The table below lists density of states near the Fermi level and work function for 8 films that contain titanium. All values were calculated with PBEsol in Quantum ESPRESSO. The geometries used here come from earlier relaxations with LDA.

```
crystal,crystal structure,film,DOS within 0.2 eV of the Fermi level (states/eV per atom),work function (eV)
MgTiB4(11-20),P6/mmm,9.0 Å,0.33,4.51
Ti2IrRu(110),–,"9 Å, Ir at the surface",0.53,4.62
ZrTiSi4(001),–,"8 Å, Zr at the surface",0.53,3.49
TiVSi4(001),–,"8 Å, V at the surface",0.69,4.13
TiRu(110),–,"9 Å, Ru at the surface",0.69,4.66
TiTaSi4(001),–,"8 Å, Ta at the surface",0.71,4.25
TiSi2(001),–,"8 Å, Ti at the surface",0.74,3.80
Ti2Ni2SiGe(100),Pmn2_1,7.3 Å,0.99,4.50
```

At the two ends of the density of states near the Fermi level range sit Ti2Ni2SiGe(100), with 0.99 states/eV per atom, and MgTiB4(11-20), with 0.33 states/eV per atom. No clear trend links the work function to the density of states near the Fermi level within this table.